Calculations with r2SCAN in VASP provide the refractive index at 589 nm, minimum direct gap and extinction coefficient at 193 nm of 13 crystals of three elements, which are given in the table below.

| crystal | structure | refractive index at 589 nm | minimum direct gap (eV) | extinction coefficient at 193 nm |
|---|---|---|---|---|
| CaWS4 | I4_1/a | 3.619 | 1.213 | 1.701 |
| CaWSe4 | I4_1/a | 3.281 | 0.743 | 1.187 |
| ZrGeO3 | cubic perovskite | 3.272 | 2.098 | 1.562 |
| HfGeO3 | cubic perovskite | 3.139 | 2.162 | 1.662 |
| Ti3Bi4O12 | I4/mmm | 2.805 | 2.773 | 2.091 |
| AgNbO3 | P4mm | 2.734 | 2.060 | 1.513 |
| GeSiO3 | cubic perovskite | 2.645 | 2.828 | 1.786 |
| HfPbO3 | cubic perovskite | 2.561 | 2.929 | 1.651 |
| Ba3PdO4 | I4/mmm | 2.442 | 2.499 | 0.816 |
| LaInO3 | cubic perovskite | 2.292 | 2.666 | 1.421 |
| Ba2SnO4 | I4/mmm | 2.050 | 3.761 | 0.739 |
| MgSiO3 | Cmcm | 1.762 | 6.023 | 0.053 |
| TiGeO4 | I-4 | 1.697 | 4.954 | 0.745 |

The highest extinction coefficient at 193 nm is found for Ti3Bi4O12 and the lowest for MgSiO3. In general, a higher extinction coefficient at 193 nm goes together with a higher refractive index at 589 nm. Compare GeSiO3 with CaWSe4. The extinction coefficient at 193 nm is higher for GeSiO3 (1.786, against 1.187), while the refractive index at 589 nm of GeSiO3 is lower (2.645, against 3.281).